Calculated surface energy and mean nearest-neighbour distance of films that contain indium

The surface energy and mean nearest-neighbour distance of 12 films that contain indium were computed at the PET-MAD-S 1.6 level with UPET. The table below gives the results.

| crystal | crystal structure | film | surface energy (J/m²) | mean nearest-neighbour distance (Å) |
|---|---|---|---|---|
| GaInBi2(11-20) | R-3m | 6.4 Å | 0.34 | 2.90 |
| InP(10-10) | wurtzite | 14.6 Å | 0.63 | 2.52 |
| GaInN2(11-20) | P3m1 | 10.0 Å | 1.39 | 1.96 |
| InAuPdSn(11-20) | P3m1 | 6.3 Å | 0.91 | 2.69 |
| In2Sn(010) | C2/m | 6.7 Å | 0.33 | 3.15 |
| In2O3(0001) | R-3c | 7.4 Å | 1.32 | 2.06 |
| AlGa3In2As6(10-10) | P31m | 6.1 Å | 0.60 | 2.47 |
| Ga2In3As2P3(010) | Cm | 6.2 Å | 0.72 | 2.43 |
| ZrInCN(110) | P4/mmm | 4.6 Å | 0.85 | 2.16 |
| Ga2InP3(110) | Cmc2_1 | 7.7 Å | 0.71 | 2.36 |
| Ga2In2SbAs3(11-20) | R3m | 4.2 Å | 0.47 | 2.51 |
| InCuTe2(11-20) | P3m1 | 8.8 Å | 0.30 | 2.62 |

Crystals with a higher surface energy mostly had a smaller mean nearest-neighbour distance. InAuPdSn(11-20) (surface energy 0.91 J/m², mean nearest-neighbour distance 2.69 Å) and AlGa3In2As6(10-10) (surface energy 0.60 J/m², mean nearest-neighbour distance 2.47 Å) did not fit: the crystal with the higher surface energy had the larger mean nearest-neighbour distance. Across the table, the surface energy ranged from 0.30 J/m² for InCuTe2(11-20) to 1.39 J/m² for GaInN2(11-20).